Calculated mean nearest-neighbour distance, net spin moment per atom, band gap and formation energy for crystals of four elements

The table lists the mean nearest-neighbour distance, net spin moment per atom, band gap and formation energy of 7 crystals of four elements, all calculated with r2SCAN in VASP. It remains open from these calculations whether all of the crystals can be made, since some exist only on paper.

| crystal | mean nearest-neighbour distance (Å) | net moment per atom (μB) | band gap (eV) | formation energy (eV/atom) |
|---|---|---|---|---|
| BaTiFe2O6 (R3) | 2.01 | 0.0 | 1.5 | −2.44 |
| Nb2VCN2 (I4mm) | 2.11 | 0.3 | 0.0 | −1.03 |
| Mn2AlGaIn2 (P4mm) | 2.68 | 1.1 | 0.0 | −0.09 |
| TiNbV2O8 (Cmmm) | 1.96 | 0.2 | 0.0 | −2.92 |
| Hf2NbFeO8 (Cmm2) | 2.00 | 0.4 | 1.5 | −3.13 |
| Cs2V2I3Br3 (P-6m2) | 2.99 | 0.6 | 1.6 | −1.56 |
| Fe3Ni7PdPt (Pmmm) | 2.49 | 1.3 | 0.0 | −0.12 |

- As the mean nearest-neighbour distance grows, the formation energy tends to grow with it, though not in every case.
- An exception appears between Cs2V2I3Br3 (mean nearest-neighbour distance 2.99 Å, formation energy −1.56 eV/atom) and Fe3Ni7PdPt (mean nearest-neighbour distance 2.49 Å, formation energy −0.12 eV/atom). The mean nearest-neighbour distance is larger for Cs2V2I3Br3, but its formation energy is lower.
- Averaged over the 3 crystals that contain oxygen, the formation energy is −2.83 eV/atom. The remaining crystals average −0.70 eV/atom.
- Of all entries, Mn2AlGaIn2 has the highest formation energy, −0.09 eV/atom, and Hf2NbFeO8 the lowest, −3.13 eV/atom.